Calculated density of states near the Fermi level and work function of films that contain nitrogen

We calculate the density of states near the Fermi level and work function of 19 films that contain nitrogen with PBE, using CP2K, and collect the results in the table below. The crystal structures stem from an earlier relaxation with PBEsol.

<table>
<tr><th>crystal</th><th>crystal structure</th><th>film</th><th>DOS within 0.2 eV of the Fermi level (states/eV per atom)</th><th>work function (eV)</th></tr>
<tr><td>BaN2(010)</td><td>C2/c</td><td>4.4 Å</td><td>0.558</td><td>1.6</td></tr>
<tr><td>Zr2Ti3N5(001)</td><td>C2/m</td><td>4.9 Å</td><td>0.411</td><td>2.2</td></tr>
<tr><td>Zr2HfN3(001)</td><td>Immm</td><td>19.3 Å</td><td>0.377</td><td>2.8</td></tr>
<tr><td>Zr2N(001)</td><td>rutile</td><td>8.2 Å</td><td>0.844</td><td>3.0</td></tr>
<tr><td>Ti2NbCN2(001)</td><td>Immm</td><td>4.6 Å</td><td>0.440</td><td>3.0</td></tr>
<tr><td>TiNb2CN2(010)</td><td>Imm2</td><td>8.7 Å</td><td>0.447</td><td>3.1</td></tr>
<tr><td>Ti3CN2(001)</td><td>Immm</td><td>4.5 Å</td><td>0.320</td><td>3.1</td></tr>
<tr><td>HfTi3N2(010)</td><td>Amm2</td><td>10.4 Å</td><td>0.733</td><td>3.3</td></tr>
<tr><td>Nb3CN2(001)</td><td>Immm</td><td>9.4 Å</td><td>0.463</td><td>3.4</td></tr>
<tr><td>Nb2CN(110)</td><td>P4/mmm</td><td>8.8 Å</td><td>0.491</td><td>3.4</td></tr>
<tr><td>NbW2CN2(100)</td><td>C2</td><td>9.1 Å</td><td>0.375</td><td>3.6</td></tr>
<tr><td>YSc2N3(10-10)</td><td>P-3m1</td><td>5.6 Å</td><td>0.464</td><td>3.7</td></tr>
<tr><td>ZrHfN2(11-20)</td><td>P-6m2</td><td>6.3 Å</td><td>0.561</td><td>3.8</td></tr>
<tr><td>Hf3C2N(001)</td><td>Immm</td><td>19.4 Å</td><td>0.252</td><td>3.8</td></tr>
<tr><td>TiRuMo2N2(100)</td><td>Imm2</td><td>8.3 Å</td><td>0.577</td><td>4.0</td></tr>
<tr><td>HfWN2(11-20)</td><td>P-6m2</td><td>8.8 Å</td><td>0.457</td><td>4.2</td></tr>
<tr><td>TaNbN2(10-10)</td><td>P-3m1</td><td>10.0 Å</td><td>0.375</td><td>4.3</td></tr>
<tr><td>Ta2NbN3(010)</td><td>Amm2</td><td>8.8 Å</td><td>0.500</td><td>4.4</td></tr>
<tr><td>Ta2WN3(10-10)</td><td>P-62m</td><td>13.4 Å</td><td>0.383</td><td>4.7</td></tr>
</table>

Ta2WN3(10-10) gives the largest work function, 4.7 eV. At the other end, BaN2(010) gives 1.6 eV. The work function does not follow the density of states near the Fermi level in any clear way across these crystals.

Zr2HfN3(001) and TaNbN2(10-10) have nearly the same density of states near the Fermi level (0.377 states/eV per atom and 0.375 states/eV per atom), but clearly different values of the work function (2.8 eV and 4.3 eV). For the 3 crystals that contain tantalum, the mean work function is 4.5 eV, compared with 3.2 eV for the rest.